# Computed density and lattice parameter a of crystals with the bcc structure

The table below lists the density and lattice parameter a of 7 crystals with the bcc structure. I calculated all values with BLYP+D4 in VASP.

| crystal | density (g/cm³) | a (Å) |
|---|---|---|
| V | 6.38 | 2.98 |
| Ag | 10.19 | 3.28 |
| Ni | 9.02 | 2.79 |
| Ta | 16.30 | 3.33 |
| Sb | 7.35 | 3.80 |
| In | 6.81 | 3.83 |
| Hf | 13.30 | 3.54 |

Knowing the lattice parameter a of a crystal in this table tells me little about its density. The highest density in the table belongs to Ta, at 16.30 g/cm³, and the lowest to V, at 6.38 g/cm³.